Crystals of space group R-3 compared by band gaps

The rows hold 6 crystals of space group R-3. Their band gaps are calculated values, obtained with LDA in FLEUR MaX-R8.1. Before these calculations, each structure was relaxed with r2SCAN+D3(BJ). Unlike the other values, mean atomic mass is taken directly from the formula.

| crystal | band gap (eV) | mean atomic mass (u) |
|---|---|---|
| SbI3 | 1.96 | 125.62 |
| AsI3 | 2.04 | 113.91 |
| Se | 1.05 | 78.97 |
| TiCl3 | 0.00 | 38.55 |
| ScCl3 | 3.48 | 37.83 |
| S | 1.73 | 32.06 |

ScCl3 has the largest band gap in the table, 3.48 eV. TiCl3 has the smallest band gap, 0.00 eV. No clear link between band gap and mean atomic mass appears here.